**Crystals that contain nitrogen and their calculated effective hole mass, volume per atom and band gap**

The table below lists the effective hole mass, volume per atom and band gap of 8 crystals that contain nitrogen, as calculated with PBEsol in VASP. The mean atomic mass listed here is derived from the formula, not computed by the workflow.

| crystal | hole mass (mₑ) | mean atomic mass (u) | volume per atom (Å³) | band gap (eV) |
|---|---|---|---|---|
| Y3ScAl2N6 (Pmmm) | 0.30 | 37 | 12.22 | 0.397 |
| Rb2Ti2Cu2PN3 (Fmm2) | 1.00 | 47 | 18.28 | 0.580 |
| CaAsCN (R3m) | 0.36 | 35 | 20.54 | 1.111 |
| Sc2GaBiN4 (C2/m) | 0.48 | 53 | 12.22 | 1.115 |
| Y3Ga2N5 (C2/m) | 0.49 | 48 | 12.88 | 1.195 |
| ScAl3N4 (C2/m) | 0.49 | 23 | 10.63 | 2.127 |
| LaZrNO2 (I2_12_12_1) | 1.18 | 55 | 13.90 | 2.203 |
| Hf3Si6Ge3N16 (P1) | 2.25 | 41 | 12.29 | 2.909 |

Among all entries, Hf3Si6Ge3N16 shows the largest band gap and Y3ScAl2N6 the smallest band gap, with values of 2.909 eV and 0.397 eV respectively. Comparing the columns shows that a larger effective hole mass mostly accompanies a larger band gap, even if the pattern has exceptions. A counterexample appears with Sc2GaBiN4 and Rb2Ti2Cu2PN3: with 1.115 eV against 0.580 eV, Sc2GaBiN4 has the larger band gap, and still its effective hole mass is smaller, at 0.48 mₑ compared with 1.00 mₑ.

The band gaps obtained here with PBEsol are usually below those found by measurement. Whether every crystal listed here can actually be made is not something these calculations reveal, and some are known only as hypothetical structures.